# Results for crystals of space group Amm2: transverse speed of sound and Poisson's ratio

The following 13 crystals of space group Amm2 were calculated with PET-OMAD-S in UPET. The table gives their transverse speed of sound and Poisson's ratio.

| crystal | transverse speed of sound (km/s) | Poisson's ratio |
|---|---|---|
| ZrHf3CN3 | 3.6 | 0.238 |
| YSc2In2N5 | 4.2 | 0.240 |
| Zr5HfAl2N2 | 3.3 | 0.248 |
| Ta2WCN2 | 3.6 | 0.257 |
| Sc3Ta3Ga2N2 | 2.9 | 0.275 |
| Ca4InAuN2 | 2.3 | 0.290 |
| SrHfPt2 | 1.5 | 0.290 |
| Sr3Ca3Zn2Au2 | 1.6 | 0.309 |
| Y3Mg3CuAg2 | 2.0 | 0.333 |
| Li2Nb3TeS6 | 2.2 | 0.343 |
| WMoO5 | 3.4 | 0.350 |
| Cd4SeS3 | 1.8 | 0.376 |
| BaHfPt2 | 1.1 | 0.399 |

Across the table, BaHfPt2 is at the top end of the Poisson's ratio range with 0.399, and ZrHf3CN3 is at the bottom end with 0.238. Ranked by transverse speed of sound, the crystals largely fall in the reverse order in Poisson's ratio, but the match is not exact. The tendency does not hold for WMoO5 and SrHfPt2. Although WMoO5 has a higher transverse speed of sound (3.4 km/s against 1.5 km/s), its Poisson's ratio is higher (0.350 against 0.290). Averaged over the 6 crystals that contain nitrogen, the Poisson's ratio is 0.258. For the rest of the table the mean is 0.343. Some of these crystals exist only on paper. Calculations of this kind do not tell whether all of them can be made.